Elastic constant C13, elastic constant C12 and formation energy calculated for crystals that contain zinc

We consider 14 crystals that contain zinc. Their elastic constant C13, elastic constant C12 and formation energy were calculated at the PET-MAD-S 1.6 level with UPET and are listed in the table.

| crystal | structure | C13 (GPa) | C12 (GPa) | formation energy (eV/atom) |
|---|---|---|---|---|
| Ba2ZnH6 | I4/mmm | 26 | 4.28 | -0.4613 |
| MgZn3Bi2S | P4/mmm | 16 | 23.35 | 0.0505 |
| Mg2Zn3CdTe6 | P3m1 | 24 | 27.33 | -0.7389 |
| Mg3ZnTe3Se | R3m | 25 | 29.32 | -1.0310 |
| ZnBe3Hg2Te6 | P3m1 | 27 | 31.24 | -0.3323 |
| Zn2Cd3HgTe6 | P3m1 | 27 | 31.42 | -0.5017 |
| Zn5Te4Se | I-4 | 38 | 32.06 | -0.6429 |
| MgZn3Te2Se2 | P3m1 | 28 | 32.29 | -0.8015 |
| ZnBeSn2As4 | I-4 | 44 | 42.52 | -0.2559 |
| ZnCdSn2As4 | I-4 | 45 | 43.49 | -0.2214 |
| MgZn2CdS4 | P-42m | 57 | 56.61 | -1.1225 |
| Th2Zn | I4/mcm | 46 | 59.76 | -0.2468 |
| SrZnAu5 | I-4m2 | 65 | 130.61 | -0.4480 |
| ZnIr2Si2 | P-3m1 | 156 | 144.76 | -0.5290 |

Sorting the crystals by elastic constant C12 does not bring any clear order into their formation energies. The 3 crystals that contain selenium have a mean formation energy of -0.8251 eV/atom, the others one of -0.4370 eV/atom. The highest formation energy in the table belongs to MgZn3Bi2S (0.0505 eV/atom), and the lowest to MgZn2CdS4 (-1.1225 eV/atom).

These results do not indicate whether the crystals can all be made. Some of them have so far existed only on paper.